# Calculated elastic constant C12 and density for crystals of space group R3m

Here are 11 crystals of space group R3m, each with its elastic constant C12 and density. None of these numbers is measured. They come from PET-OMat-S calculations that I ran in UPET.

\begin{tabular}{lrr}
\hline
crystal & C12 (GPa) & density (g/cm³) \\
\hline
AlCoNi2 & 114 & 7.3 \\
Ni3Cu3Sn2 & 114 & 9.2 \\
Ga2Cu2Pt & 106 & 10.6 \\
GdYPt2Sn2 & 75 & 9.7 \\
CoCuTeSe & 66 & 7.7 \\
Al2GaBSbAs5 & 44 & 4.5 \\
CrCdSe2 & 44 & 5.0 \\
MgZn4Te2Se3 & 33 & 4.8 \\
Si3Ge2Sn5 & 26 & 4.7 \\
In5Bi2Sb3 & 25 & 5.9 \\
Cs2Ba3Sr3 & 5 & 2.9 \\
\hline
\end{tabular}

The 3 crystals that contain copper have a mean elastic constant C12 of 95 GPa, the others one of 46 GPa. Crystals with a higher density mostly turn out to have a higher elastic constant C12 as well. The tendency does not hold for In5Bi2Sb3 compared with Al2GaBSbAs5. Although the density of In5Bi2Sb3 is higher (5.9 g/cm³ against 4.5 g/cm³), its elastic constant C12, 25 GPa, is lower than the 44 GPa of Al2GaBSbAs5. Whether each of these crystals can be made is not something these calculations reveal, and some of them are known only on paper.